Below are calculated density and mean nearest-neighbour distance for 8 crystals of space group P-3m1. The method throughout is MACE-MPA-0, and the code is MACE 0.3.16. Unlike the other columns, the mean atomic mass is simply worked out from the formula.

| crystal | mean atomic mass (u) | density (g/cm³) | mean nearest-neighbour distance (Å) |
|---|---|---|---|
| CoNi2Si6 | 38.3 | 4.8 | 2.3221 |
| TiMo3C2N2 | 48.5 | 7.9 | 2.1705 |
| Ti3BeGa2 | 48.7 | 5.5 | 2.6271 |
| Ti8Mo4CN3 | 51.3 | 6.5 | 2.2739 |
| LiTiSe2 | 53.2 | 4.7 | 2.6350 |
| Re2WO9 | 58.4 | 7.0 | 1.8956 |
| CaZn2As2 | 64.1 | 4.9 | 2.6480 |
| Hf3CN2 | 95.9 | 13.4 | 2.2730 |

If you sort by density, you will see the mean nearest-neighbour distance fall as the density rises for most of the crystals, though not for every one. For Hf3CN2 and Re2WO9 the rule breaks down. The density is 13.4 g/cm³ for Hf3CN2 and 7.0 g/cm³ for Re2WO9, while the mean nearest-neighbour distance is 2.2730 Å for Hf3CN2 and 1.8956 Å for Re2WO9, so the mean nearest-neighbour distance of Hf3CN2 is larger. The mean nearest-neighbour distance ranges from 1.8956 Å for Re2WO9 up to 2.6480 Å for CaZn2As2.